## Comparison of gap between filled and empty levels and substitution energy across cadmium-doped crystals

Each row gives the calculated gap between filled and empty levels and substitution energy for one of 12 cadmium-doped crystals. The calculations used r2SCAN, run in the unnamed plane-wave code.

| crystal | crystal structure | defect | gap between filled and empty levels (eV) | substitution energy (eV) |
|---|---|---|---|---|
| AlIn3N4 | P-43m | Cd-doped, cell of 32 atoms | 0.000 | 5.144 |
| YGaO3 | Pnma | Cd-doped, cell of 40 atoms | 0.057 | 4.559 |
| SiO2 | P4_12_12 | Cd-doped, cell of 24 atoms | 0.386 | 10.853 |
| YCuO2 | R-3m | Cd-doped, cell of 28 atoms | 0.066 | 1.111 |
| Cu2ZnSnS4 | I-42m | Cd-doped, cell of 40 atoms | 0.000 | 0.373 |
| Ta2O5 | C2/c | Cd-doped, cell of 28 atoms | 0.143 | 12.581 |
| PbTe | rock salt | Cd-doped, cell of 32 atoms | 0.715 | 0.409 |
| ScGaCu2O4 | P-3m1 | Cd-doped, cell of 32 atoms | 0.000 | 2.426 |
| ZnCu2GeTe4 | I-4 | Cd-doped, cell of 32 atoms | 0.038 | 0.183 |
| CaSc2O4 | Cmcm | Cd-doped, cell of 42 atoms | 3.395 | 4.314 |
| Al4Ga4As5P3 | Pm | Cd-doped, cell of 32 atoms | 0.000 | 1.399 |
| Ga3InP4 | Amm2 | Cd-doped, cell of 32 atoms | 0.000 | 1.201 |

Sorting by substitution energy gives no consistent order in gap between filled and empty levels. All defects are taken as neutral, and their energies are for atoms exchanged with the pure elements.